## Calculated elastic constant C11 and Young's modulus of crystals of space group P4/mmm

Calculations with PET-OMAD-S in UPET 0.3.1 supply the elastic constant C11 and Young's modulus of the 9 crystals of space group P4/mmm gathered in the following table.

```
crystal     C11 (GPa)  Young's modulus (GPa)
TiTaW2Mo4      341.28                    217
Ta2Al5Pt       227.84                    182
Cd2SeS         114.63                     85
HgPtTeSe       133.59                     70
CaHfCd2Sn4      77.95                     62
Al7Sn           92.41                     55
Li2InAs         55.66                     44
La6MgGa         49.85                     34
La6MgZn         48.98                     32
```

Broadly, the elastic constant C11 and the Young's modulus move in the same direction: the higher the one, the higher the other, with some exceptions. Against this tendency, HgPtTeSe has a higher elastic constant C11 than Cd2SeS (133.59 GPa against 114.63 GPa) but a lower Young's modulus (70 GPa against 85 GPa). Of the crystals listed, TiTaW2Mo4 has the highest elastic constant C11, 341.28 GPa, and La6MgZn the lowest, 48.98 GPa.